Crystals of space group Imma that contain selenium: formation energy and density

Values of formation energy and density are given for 14 crystals of space group Imma that contain selenium. All were calculated with PBE in VASP.

| crystal | formation energy (eV/atom) | density (g/cm³) |
|---|---|---|
| MoSnSe4 | -0.345 | 5.49 |
| PtSnSe4 | -0.379 | 6.57 |
| LaGaSe3 | -1.105 | 5.75 |
| ZrSnSe4 | -0.784 | 5.25 |
| RbTeSeO6 | -0.951 | 4.88 |
| Pb2SeS | -0.551 | 7.64 |
| GeSeS | -0.128 | 4.64 |
| SnSeS | -0.343 | 4.84 |
| CsTeSeO6 | -0.949 | 5.38 |
| Sn2SeS | -0.412 | 5.49 |
| SrSnSe2 | -1.227 | 5.07 |
| TaNbSe5 | -0.425 | 5.49 |
| GeSnSe4 | -0.205 | 5.39 |
| HfSnSe4 | -0.786 | 6.18 |

Between density and formation energy there is no evident correlation here. Averaged over the 4 crystals that contain sulfur, the formation energy is -0.359 eV/atom. Over the others it is -0.716 eV/atom.